# Table: change in volume per atom and distance to the site's neighbours of point defects in crystals that contain gallium

For 12 point defects in crystals that contain gallium, the change in volume per atom and distance to the site's neighbours were calculated with PET-OMAD-S+D3(BJ) in UPET 0.3.1. The results are given below.

<table>
<tr><th>crystal</th><th>crystal structure</th><th>defect</th><th>change in volume (%)</th><th>mean distance to neighbours (Å)</th></tr>
<tr><td>ZnGaNO</td><td>Pca2_1</td><td>Ti-doped, cell of 32 atoms</td><td>0.515</td><td>1.90</td></tr>
<tr><td>GaInP2</td><td>R3m</td><td>S-doped, cell of 28 atoms</td><td>−0.013</td><td>2.20</td></tr>
<tr><td>GaP</td><td>wurtzite</td><td>Si-doped, −0.75% biaxial strain in the (0001) plane, cell of 36 atoms</td><td>−0.351</td><td>2.27</td></tr>
<tr><td>GaInCu2O4</td><td>P-3m1</td><td>Hg-doped, cell of 32 atoms</td><td>4.338</td><td>2.28</td></tr>
<tr><td>Ga2In2TeSe3</td><td>Cm</td><td>P-doped, +1% biaxial strain in the (100) plane, cell of 32 atoms</td><td>−0.918</td><td>2.44</td></tr>
<tr><td>GaCuSe2</td><td>I-42d</td><td>25% Cl</td><td>−3.959</td><td>2.56</td></tr>
<tr><td>Al3Ga2InAs3P3</td><td>Cm</td><td>Sn-doped, cell of 36 atoms</td><td>2.046</td><td>2.58</td></tr>
<tr><td>Ga5InSb4As2</td><td>P3m1</td><td>Se-doped, cell of 36 atoms</td><td>0.615</td><td>2.61</td></tr>
<tr><td>Al2GaInP4</td><td>P-4m2</td><td>6.25% Bi</td><td>2.514</td><td>2.61</td></tr>
<tr><td>Ga2TeSe</td><td>P6_3mc</td><td>25% Sb, +0.8% biaxial strain in the (0001) plane</td><td>−0.201</td><td>2.65</td></tr>
<tr><td>Al5GaSb6</td><td>Cm</td><td>8.33% Te</td><td>0.150</td><td>2.72</td></tr>
<tr><td>GaCuTe2</td><td>I-42d</td><td>Cd-doped, cell of 40 atoms</td><td>0.689</td><td>2.74</td></tr>
</table>

No consistent trend links the change in volume per atom to the distance to the site's neighbours across these crystals. A mean distance to the site's neighbours of 2.64 Å is found for the 3 crystals that contain aluminium. The other crystals average 2.41 Å. The distance to the site's neighbours ranges from 1.90 Å for Ti-doped ZnGaNO to 2.74 Å for Cd-doped GaCuTe2.